Crystals of space group P4/mmm that contain oxygen, with calculated formation energy, maximum zone-centre phonon frequency without LO shift and Poisson's ratio

The formation energy, maximum zone-centre phonon frequency without LO shift and Poisson's ratio listed here for 9 crystals of space group P4/mmm that contain oxygen are calculated values. We obtained them with SevenNet-l3i5+D3(BJ) in SevenNet.

```
crystal	formation energy (eV/atom)	max. phonon at Γ, no LO shift (cm⁻¹)	Poisson's ratio
Ba2TaAlO6	-3.036	686.63	0.2340
Sr2NbAlO6	-2.989	758.66	0.2522
Ba2ZrPbO6	-2.557	663.11	0.2574
BaCaSn2O6	-2.252	776.66	0.2601
LaAl2BiO6	-2.786	704.15	0.2715
NaLiTa2O6	-2.632	904.59	0.2831
NaLaSn2O6	-2.185	756.19	0.2886
NaYSn2O6	-2.089	752.82	0.2905
NaSn2BiO6	-1.530	765.18	0.2971
```

As a rule, the formation energy is higher where the Poisson's ratio is higher. This is a tendency, not a strict law. LaAl2BiO6 and Ba2ZrPbO6 go against this tendency. LaAl2BiO6 has the higher Poisson's ratio of the two (0.2715 against 0.2574), yet its formation energy (-2.786 eV/atom) is lower than that of Ba2ZrPbO6 (-2.557 eV/atom).

If you separate the 4 crystals that contain sodium from the others, their mean Poisson's ratio is 0.2898, against 0.2550 for the remainder. The highest Poisson's ratio here is that of NaSn2BiO6, 0.2971, and the lowest is that of Ba2TaAlO6, 0.2340.